Calculated values of density and lattice parameter a for crystals of space group Fmm2 that contain nitrogen

Calculations with PET-OMat-S+D3(BJ) in UPET 0.3.1 were made for 6 crystals of space group Fmm2 that contain nitrogen, and the density and lattice parameter a obtained from them are listed below. The mean atomic mass listed in the table followed from the formula alone, not from the calculations.

```
crystal     density (g/cm³)  a (Å)  mean atomic mass (u)
AlGaIn2N4               6.0  6.676                  47.8
B6SbN7                  3.3  6.669                  20.3
ScB6N7                  2.7  6.049                  14.8
AlB6N7                  2.4  6.330                  13.6
InB6N7                  3.4  6.356                  19.8
Ti4BrN4Cl3              3.6  6.541                  36.1
```

The density ranged from 2.4 g/cm³ for AlB6N7 to 6.0 g/cm³ for AlGaIn2N4. Crystals with a higher mean atomic mass tended to have a higher density as well. An exception was found in B6SbN7 and InB6N7. Although the mean atomic mass was higher for B6SbN7 (20.3 u) than for InB6N7 (19.8 u), the density of B6SbN7 was lower: 3.3 g/cm³ against 3.4 g/cm³.